# Crystals of space group R-3m, calculated degree of spin polarisation near the Fermi level and mean nearest-neighbour distance

For 12 crystals of space group R-3m, degree of spin polarisation near the Fermi level and mean nearest-neighbour distance were calculated with rev-vdW-DF2 using VASP 6.6.1. The results are listed below.

```
crystal   degree of spin polarisation (%)  mean nearest-neighbour distance (Å)
FeBi2Se4                               93                               2.7704
CoI2                                   96                               2.6499
FeCl2                                 100                               2.4498
CuCl2                                  92                               2.4251
AlCo                                   23                               2.4747
CoBi2Te4                               45                               2.8884
CoBi2Se4                               77                               2.7063
CoSb2Te4                               15                               2.8398
Mn3Te4                                  0                               2.5526
FePC                                   29                               1.9854
CdMoCl6                               100                               2.4242
MnS2                                   12                               2.3185
```

The 3 entries that contain chlorine have an average degree of spin polarisation near the Fermi level of 97 %, compared with 43 % for all other entries. No clear link between degree of spin polarisation near the Fermi level and mean nearest-neighbour distance appears in these data.